Table of work function and density of states near the Fermi level for films that contain strontium

The table lists work function and density of states near the Fermi level for 12 films that contain strontium, all calculated with r2SCAN in VASP 6.6.1. No relaxation was part of these runs. The structures had already been relaxed with PBE.

```
crystal              crystal structure                     film  work function (eV)  DOS within 0.2 eV of the Fermi level (states/eV per atom)
SrMnPbO4(001)                        –  12 Å, Pb at the surface                4.50                                                      0.088
SrCo2As2(101)                   I4/mmm                    3.7 Å                4.48                                                      1.459
SrCu2Sb2(100)                   P4/nmm                    9.2 Å                4.11                                                      0.402
Sr2Ca3Al5Si5(11-20)                  –  10 Å, Sr at the surface                3.74                                                      0.385
SrFe2As2(100)                   I4/mmm                    6.0 Å                3.71                                                      0.408
SrSi2(110)                    I4_1/amd                    7.9 Å                3.37                                                      0.462
SrAg2(110)                           –   8 Å, Ag at the surface                3.21                                                      0.479
Sr2CrO4(001)                    I4/mmm                    6.4 Å                3.12                                                      0.490
SrLaBi(100)                     I4/mmm                    9.8 Å                2.77                                                      0.934
SrPb(010)                         Cmcm                    6.2 Å                2.17                                                      0.378
Sr2VO4(001)                     I4/mmm                   19.2 Å                2.13                                                      0.332
Sr2LaTaAs4(100)                   C2/m                    7.1 Å                1.87                                                      0.505
```

Looking down the work function column, the values run from 1.87 eV for Sr2LaTaAs4(100) to 4.50 eV for SrMnPbO4(001). Across these crystals, work function and density of states near the Fermi level do not follow each other in any evident way. Although SrMnPbO4(001) and SrCo2As2(101) hardly differ in work function (4.50 eV versus 4.48 eV), their density of states near the Fermi level values, 0.088 states/eV per atom and 1.459 states/eV per atom, are clearly different.